For 10 films that contain rubidium, the electron affinity, ionisation energy and band gap were calculated with PBE, using CP2K 2026.2, and are given in the following table. All calculations use structures relaxed beforehand with PBEsol.

```
crystal,crystal structure,film,electron affinity (eV),ionisation energy (eV),band gap (eV)
RbMo3Te3(0001),P6_3/m,9.1 Å,4.1,4.3,0.195
RbYCdAs2(010),Cmc2_1,7.5 Å,2.9,3.4,0.459
RbTlO(100),P4/nmm,12.7 Å,2.9,3.4,0.487
RbAuO2(100),Cmcm,11.8 Å,2.7,3.6,0.939
RbNaLi2O2(100),Pmn2_1,6.9 Å,1.4,2.9,1.480
CsRbNiF6(110),F-43m,9.2 Å,5.9,7.5,1.581
Rb2CdCl4(100),I4/mmm,5.2 Å,2.8,6.5,3.662
CsRbCl2(10-10),P-3m1,16.0 Å,1.7,6.3,4.541
RbCl(001),rock salt,6.5 Å,1.2,6.0,4.788
RbLiF2(001),C2/c,11.6 Å,0.8,6.0,5.210
```

The band gap ranges from 0.195 eV for RbMo3Te3(0001) to 5.210 eV for RbLiF2(001). A larger electron affinity goes, as a rule, with a smaller band gap. A counterexample is provided by CsRbNiF6(110) and RbYCdAs2(010). The electron affinity is 5.9 eV for CsRbNiF6(110) and 2.9 eV for RbYCdAs2(010), so that of CsRbNiF6(110) is larger. The band gap is 1.581 eV for CsRbNiF6(110) and 0.459 eV for RbYCdAs2(010), so that of CsRbNiF6(110) is larger. Of the crystals listed, 3 contain chlorine. Their mean band gap is 4.330 eV, while that of the others is 1.479 eV.